Crystals of space group Pmm2 that contain selenium compared by lattice parameter c, lattice parameter b and volume per atom

Using VASP 6.6.1 and the SCAN method, we computed the lattice parameter c, lattice parameter b and volume per atom for 6 crystals of space group Pmm2 that contain selenium, and the table gathers them in one place.

```json
[
  {"crystal": "ZnHgSeS", "c (Å)": 5.81, "b (Å)": 4.087, "volume per atom (Å³)": 23.93},
  {"crystal": "ZnHgTeSe", "c (Å)": 6.09, "b (Å)": 4.327, "volume per atom (Å³)": 28.32},
  {"crystal": "MgHgTeSe", "c (Å)": 6.13, "b (Å)": 4.459, "volume per atom (Å³)": 30.58},
  {"crystal": "CdHgTeSe", "c (Å)": 6.30, "b (Å)": 4.481, "volume per atom (Å³)": 31.67},
  {"crystal": "Ge2SeS", "c (Å)": 4.07, "b (Å)": 5.537, "volume per atom (Å³)": 21.60},
  {"crystal": "HgSnTeSe", "c (Å)": 4.53, "b (Å)": 5.724, "volume per atom (Å³)": 28.50}
]
```

The volume per atom and the lattice parameter c are broadly linked, in that crystals with a larger volume per atom mostly show a larger lattice parameter c. One exception is HgSnTeSe. Its volume per atom of 28.50 Å³ is larger than the 23.93 Å³ of ZnHgSeS, but its lattice parameter c, at 4.53 Å, is smaller than that of ZnHgSeS, at 5.81 Å. No crystal here exceeds CdHgTeSe in lattice parameter c, which reaches 6.30 Å, and none falls below Ge2SeS, at 4.07 Å. Compare ZnHgTeSe and HgSnTeSe. Their volume per atom hardly differs, at 28.32 Å³ and 28.50 Å³, while their lattice parameter c is clearly apart, at 6.09 Å and 4.53 Å.

Whether every crystal listed here can actually be made is a question these calculations do not answer, and some of them have so far existed only in theory.